### Crystals of three elements, Young's modulus and volume per atom

Here are calculated Young's modulus and volume per atom for 12 crystals of three elements. The calculations were done with optB88-vdW in CP2K 2026.2.

```
crystal                    Young's modulus (GPa)  volume per atom (Å³)
Rb2PtH4 (I4/mmm)                           20.39                20.615
Cd4TeSe3 (P-43m)                           35.09                31.570
Ba3SrSb2 (Immm)                            38.57                43.005
In2SbAs (R3m)                              51.01                33.503
Na2ClF (P4/mmm)                            53.10                18.244
CdGeAs2 (I-42d)                            64.24                26.777
CdPbSe2 (P4/mmm)                           64.47                27.619
ZnGeP2 (I-42d)                            106.33                20.823
Ba2ZrO4 (I4/mmm)                          144.29                17.414
BaSnO3 (cubic perovskite)                 217.79                14.876
BaTiO3 (cubic perovskite)                 273.96                13.094
NbWMo6 (Pmmm)                             289.44                16.220
```

I see a general tendency for a larger volume per atom to go with a lower Young's modulus. One case against the trend: for In2SbAs the volume per atom is 33.503 Å³ and the Young's modulus is 51.01 GPa, for Rb2PtH4 the volume per atom is 20.615 Å³ and the Young's modulus is 20.39 GPa. The larger volume per atom here comes with the higher Young's modulus.

Of all entries, NbWMo6 has the highest Young's modulus, at 289.44 GPa, and Rb2PtH4 has the lowest, at 20.39 GPa. For the crystals that contain oxygen, 3 in all, the Young's modulus averages 212.01 GPa. For the remaining ones it averages 80.29 GPa.